**Band gap and effective electron mass, crystals that contain oxygen**

The table lists band gap and effective electron mass for 7 crystals that contain oxygen, calculated with vdW-DF2 in SIESTA. The input structures are PBE relaxed structures. The mean atomic mass is fixed by the formula and is not a result of the runs.

| crystal | structure | mean atomic mass (u) | band gap (eV) | electron mass (mₑ) |
|---|---|---|---|---|
| WSnO5 | Pmn2_1 | 55 | 0.86 | 0.8 |
| Zn3Sb2O8 | C2/c | 44 | 1.49 | 0.3 |
| LaSc2BiO6 | P-3m1 | 53 | 1.55 | 0.5 |
| Zn3As2O8 | C2/c | 36 | 2.25 | 0.3 |
| ScGaIn2O6 | R3 | 44 | 2.26 | 0.3 |
| Zn3P2O8 | C2/c | 30 | 3.44 | 0.4 |
| Ba2ZnB6O12 | R-3 | 28 | 4.91 | 0.5 |

- Mean atomic mass tends to be lower where band gap is larger.
- One exception: the band gap of LaSc2BiO6 is larger than that of Zn3Sb2O8, 1.55 eV against 1.49 eV, yet its mean atomic mass, 53 u, is higher than 44 u.
- Band gap spans from 0.86 eV for WSnO5 to 4.91 eV for Ba2ZnB6O12.